The ionisation energy, electron affinity and minimum direct gap of films with (100) faces from calculation

For 11 films with (100) faces, the ionisation energy, electron affinity and minimum direct gap were computed at the PBE+D3 level with GPAW. The values are given in the table. The crystal structures had been relaxed with PBEsol before these calculations.

```
crystal          crystal structure                    film  ionisation energy (eV)  electron affinity (eV)  minimum direct gap (eV)
Si5C(100)                    I-4m2         7.1 Å, H-capped                   4.005                     3.8                    0.195
Al3Cu2AgO6(100)               C2/m                   6.5 Å                   5.415                     5.2                    0.240
Ga3As2P(100)                  Imm2                   7.9 Å                   4.999                     3.9                    1.299
AlGa2As2P(100)               I-4m2                   7.9 Å                   5.195                     4.1                    1.539
AlGa2P3(100)                 I-4m2                   7.7 Å                   5.521                     4.2                    1.825
Ga2O3(100)                    C2/m                  17.9 Å                   7.019                     4.7                    2.291
BaPbH2Cl2(100)                   –  9 Å, Pb at the surface                   4.979                     2.8                    2.308
BaCaH2Cl2(100)                   –  9 Å, Ca at the surface                   5.994                     2.1                    3.976
BaSrH2Cl2(100)                   –  9 Å, Sr at the surface                   5.625                     1.6                    4.044
Mg3H2Cl4(100)               I4/mmm                  10.9 Å                   7.573                     3.3                    4.279
Na5Br2Cl3(100)                C2/m                   9.1 Å                   6.393                     2.0                    4.409
```

Among these crystals, the electron affinity was largest for Al3Cu2AgO6(100), with 5.2 eV, and smallest for BaSrH2Cl2(100), with 1.6 eV. The data showed a general tendency for the minimum direct gap to be smaller where the electron affinity was larger. One deviation concerned Ga2O3(100) and Si5C(100). Although Ga2O3(100) had the larger electron affinity, with 4.7 eV against 3.8 eV, its minimum direct gap (2.291 eV) was larger than that of Si5C(100) (0.195 eV). For the 5 crystals that contain chlorine, the mean electron affinity came to 2.4 eV. For the remaining crystals it came to 4.3 eV.